### The maximum atomic spin moment, substitution energy and gap between filled and empty levels of oxygen-doped crystals, as calculated

The table lists maximum atomic spin moment, substitution energy and gap between filled and empty levels for 6 oxygen-doped crystals. I calculated every value with PBEsol, running the unnamed code.

| crystal | crystal structure | defect | max. spin moment of an atom (μB) | substitution energy (eV) | gap between filled and empty levels (eV) |
|---|---|---|---|---|---|
| BN | – | O-doped, sheet, cell of 32 atoms | 0.0 | 1.7 | 0.0 |
| KCSN | Pbcm | O-doped, cell of 32 atoms | 0.1 | −0.7 | 1.0 |
| Ca3LiMgB3N6 | R-3m | O-doped, cell of 28 atoms | 0.1 | −1.5 | 0.0 |
| Si3Ge3N8 | Cc | O-doped, cell of 28 atoms | 0.1 | −0.5 | 0.1 |
| BAs | – | O-doped, sheet, cell of 32 atoms | 0.0 | −0.3 | 0.0 |
| NaLiAsPN4 | I-4 | O-doped, cell of 32 atoms | 0.1 | −1.7 | 0.4 |

Where the maximum atomic spin moment is larger, the gap between filled and empty levels tends to be larger too. Averaged over the 3 crystals that contain boron, the gap between filled and empty levels comes to 0.0 eV. For the rest it is 0.5 eV. These are neutral defects. The energies assume the atoms are exchanged with the pure elements.